# Films with (0001) faces: mean nearest-neighbour distance, work function and maximum atomic spin moment

Calculations with PBEsol in VASP 6.6.1 give the mean nearest-neighbour distance, work function and maximum atomic spin moment of the 8 films with (0001) faces listed here.

| crystal | crystal structure | film | mean nearest-neighbour distance (Å) | work function (eV) | max. spin moment of an atom (μB) |
|---|---|---|---|---|---|
| CoIr2(0001) | CdI2 type | 6.4 Å | 2.5370 | 5.57 | 1.75 |
| NiPt2(0001) | – | 13 Å, Pt at the surface | 2.5739 | 5.53 | 0.90 |
| Co(0001) | P6_3/mmc | 9.9 Å | 2.4005 | 5.08 | 1.66 |
| CoNi(0001) | – | 8 Å, Ni at the surface | 2.4135 | 5.07 | 1.63 |
| CoNiCu(0001) | – | 12 Å, Cu at the surface | 2.4306 | 5.06 | 1.59 |
| HfTi6Al(0001) | – | 9 Å, Al at the surface | 2.7357 | 4.30 | 0.34 |
| TaAl2Cu2(0001) | – | 10 Å, Ta at the surface | 2.4778 | 3.79 | 0.49 |
| Li2Mn(0001) | – | 15 Å, Mn at the surface | 2.8655 | 3.70 | 3.94 |

There is no obvious connection here between the work function and the maximum atomic spin moment. The largest maximum atomic spin moment in the table belongs to Li2Mn(0001) (3.94 μB), the smallest to HfTi6Al(0001) (0.34 μB).